# Results: density of states near the Fermi level, mean nearest-neighbour distance and density of crystals that contain tin

In the table, 11 crystals that contain tin are listed together with their density of states near the Fermi level, mean nearest-neighbour distance and density, obtained from LDA calculations performed in VASP. A slight underestimate of the volume is usual for LDA, and the densities are correspondingly slightly too high.

```
crystal            DOS within 0.2 eV of the Fermi level (states/eV per atom)  mean nearest-neighbour distance (Å)  density (g/cm³)
AuRhSn2 (P-3m1)                                                         0.42                                 2.68             11.2
Cu2AgSn (F-43m)                                                         0.22                                 2.69              9.8
InCu6Sn (P-6m2)                                                         0.29                                 2.57              9.6
In2CdSnO6 (P-6m2)                                                       0.10                                 2.06              6.9
SiGe2Sn (P2)                                                            0.40                                 2.61              6.3
Ti2SiSn (P-6m2)                                                         0.82                                 2.66              6.0
SiSn (CsCl type)                                                        0.51                                 2.97              6.0
SnGeSiC (P3m1)                                                          0.21                                 2.18              5.5
SiGe3Sn2 (P3m1)                                                         0.06                                 2.53              5.2
SiSnAs2 (P3m1)                                                          0.41                                 2.51              4.9
Si3Ge4Sn (R3m)                                                          0.07                                 2.40              4.6
```

In general, the density of states near the Fermi level is higher where the mean nearest-neighbour distance is larger. A counterexample is Cu2AgSn, whose mean nearest-neighbour distance (2.69 Å) is larger than that of SiSnAs2 (2.51 Å) but whose density of states near the Fermi level (0.22 states/eV per atom) is lower than the value for SiSnAs2 (0.41 states/eV per atom).

Of the crystals listed, SiSn has the largest mean nearest-neighbour distance, 2.97 Å, and In2CdSnO6 has the smallest mean nearest-neighbour distance, 2.06 Å. SiGe3Sn2 and SiSnAs2 have nearly the same mean nearest-neighbour distance (2.53 Å and 2.51 Å) but clearly different densities of states near the Fermi level (0.06 states/eV per atom and 0.41 states/eV per atom).